Sheets that contain tellurium: mean nearest-neighbour distance, interlayer binding energy and layer spacing

The table below lists 7 sheets that contain tellurium. For each crystal it gives the mean nearest-neighbour distance, interlayer binding energy and layer spacing. All values were calculated with PBE+D3(BJ) in GPAW.

```json
[
  {"crystal": "PtTeSe", "form": "turned 180°, Te over Te", "mean nearest-neighbour distance (Å)": 2.597, "binding energy of the two layers (J/m²)": 0.59, "layer spacing (Å)": 5.3218},
  {"crystal": "TiTeSe", "form": "parallel, Se over Se", "mean nearest-neighbour distance (Å)": 2.609, "binding energy of the two layers (J/m²)": 0.55, "layer spacing (Å)": 6.2598},
  {"crystal": "MoTeS", "form": "parallel, S over a hollow", "mean nearest-neighbour distance (Å)": 2.516, "binding energy of the two layers (J/m²)": 0.55, "layer spacing (Å)": 6.4798},
  {"crystal": "MoTeSe", "form": "parallel, Te over Mo", "mean nearest-neighbour distance (Å)": 2.596, "binding energy of the two layers (J/m²)": 0.55, "layer spacing (Å)": 6.6271},
  {"crystal": "In2Te3", "form": "parallel, Te over a deeper Te", "mean nearest-neighbour distance (Å)": 2.927, "binding energy of the two layers (J/m²)": 0.51, "layer spacing (Å)": 9.3831},
  {"crystal": "ScSbTe2Se", "form": "turned 180°, Te over Sc", "mean nearest-neighbour distance (Å)": 2.875, "binding energy of the two layers (J/m²)": 0.41, "layer spacing (Å)": 9.9689},
  {"crystal": "Tl2GePbTe2", "form": "turned 180°, Te over Tl", "mean nearest-neighbour distance (Å)": 2.814, "binding energy of the two layers (J/m²)": 0.38, "layer spacing (Å)": 12.1351}
]
```

Which crystal has the largest layer spacing? The answer is Tl2GePbTe2, with 12.1351 Å. The smallest layer spacing is found for PtTeSe, with 5.3218 Å. Now compare the interlayer binding energy with the layer spacing. Crystals with a higher interlayer binding energy mostly have a smaller layer spacing. This is a tendency, not a strict rule. Some crystals contain selenium. There are 4 of them. On average, their layer spacing is 7.0444 Å. For the others, the average is 9.3327 Å.